Calculated substitution energy, distance to the site's neighbours and change in volume per atom of arsenic-doped crystals that contain sulfur

For each of 12 arsenic-doped crystals that contain sulfur, the table gives the substitution energy, distance to the site's neighbours and change in volume per atom, computed with PBE+D3(BJ) using the GPAW code.

```
crystal     crystal structure                                                                defect  substitution energy (eV)  mean distance to neighbours (Å)  change in volume (%)
ZrHfS4                  P-3m1  As-doped, +1.5% biaxial strain in the (0001) plane, cell of 24 atoms                     2.857                            2.691                −0.774
Hf2Se3S                 P-3m1                                            As-doped, cell of 36 atoms                     2.586                            2.651                −0.812
ZrTiS4                  P-3m1                                            As-doped, cell of 24 atoms                     2.506                            2.699                −1.408
ZrMoS4                  P-6m2                                            As-doped, cell of 24 atoms                     2.503                            2.766                −0.071
NbMoSe3S                 P3m1                                            As-doped, cell of 36 atoms                     2.183                            2.571                 0.083
Zr2HfSeS5                P3m1                                            As-doped, cell of 36 atoms                     2.069                            2.729                −0.668
MoS2                 P6_3/mmc                                            As-doped, cell of 24 atoms                     1.964                            2.525                −0.454
Mo4Se5S3                 P3m1                                            As-doped, cell of 36 atoms                     1.790                            2.549                −0.323
GaS                      R-3m  As-doped, +2.4% biaxial strain in the (0001) plane, cell of 64 atoms                     1.752                            2.433                −0.649
Hf2TiSe3S3               P3m1                                            As-doped, cell of 36 atoms                     1.522                            2.534                −0.263
Ga3InSe3S                P3m1                                            As-doped, cell of 32 atoms                     1.425                            2.427                −1.114
Mo2Se3S                Pmn2_1                                            As-doped, cell of 24 atoms                     1.385                            2.523                −1.283
```

As-doped ZrHfS4 has the highest substitution energy in the table, 2.857 eV, and As-doped Mo2Se3S the lowest substitution energy, 1.385 eV. As a loose trend, the substitution energy is higher in those crystals whose distance to the site's neighbours is larger. One pair that breaks the pattern is As-doped ZrMoS4 and As-doped ZrHfS4. Although As-doped ZrMoS4 has a larger distance to the site's neighbours (2.766 Å, compared with 2.691 Å for As-doped ZrHfS4), its substitution energy is lower (2.503 eV, compared with 2.857 eV). A further exception comes from As-doped Zr2HfSeS5 and As-doped Hf2Se3S. The distance to the site's neighbours of As-doped Zr2HfSeS5 is larger, 2.729 Å compared with 2.651 Å, but its substitution energy of 2.069 eV is lower than the 2.586 eV found for As-doped Hf2Se3S. If the table is split in two, the 4 crystals that contain zirconium average 2.484 eV in substitution energy, while the remaining ones average 1.826 eV.